Listed below are 18 crystals that contain oxygen. For each, the Young's modulus and Debye temperature were obtained by calculation with PBEsol in VASP.

| crystal | Young's modulus (GPa) | elastic Debye temperature (K) |
|---|---|---|
| WS2O (P4/mmm) | 162.49 | 415.6 |
| SiGe2SnO8 (Pm) | 326.91 | 720.4 |
| SnO2 (Pbca) | 187.88 | 471.8 |
| In2Cu3RhO6 (C2/m) | 107.39 | 347.2 |
| AlInO3 (R3c) | 257.14 | 619.7 |
| LiPbBO4 (I-4) | 87.84 | 350.9 |
| SrZr2PbO6 (Cmmm) | 223.55 | 494.4 |
| KBa2BrO6 (Fm-3m) | 101.73 | 360.9 |
| ZrHfO4 (I4_1/a) | 202.19 | 451.3 |
| Cs2TaNbO6 (P4/mmm) | 303.63 | 552.1 |
| HfZn2SiO6 (R3) | 282.02 | 599.4 |
| Ta2PbO6 (P-31m) | 118.63 | 315.5 |
| KLiO (I4/mmm) | 26.64 | 294.2 |
| Cs2CuAgO2 (C2/m) | 16.24 | 124.2 |
| ZrHfGe2O8 (P2) | 145.30 | 428.4 |
| MgZnAl2Ga2O8 (Imm2) | 234.54 | 664.6 |
| BaZrSeO2 (P4/mmm) | 155.52 | 401.4 |
| Sn3PbO8 (Immm) | 193.57 | 446.2 |

The Debye temperature and the Young's modulus tend to rise together across the table. A counterexample is provided by MgZnAl2Ga2O8 and Cs2TaNbO6. The Debye temperature is 664.6 K for MgZnAl2Ga2O8 and 552.1 K for Cs2TaNbO6, so that of MgZnAl2Ga2O8 is higher. The Young's modulus is 234.54 GPa for MgZnAl2Ga2O8 and 303.63 GPa for Cs2TaNbO6, so that of MgZnAl2Ga2O8 is lower. With respect to the Debye temperature, the extremes are SiGe2SnO8 at 720.4 K and Cs2CuAgO2 at 124.2 K.

Not all of these crystals are necessarily accessible in practice. Calculations of this kind do not settle the question, and some of the crystals exist only on paper.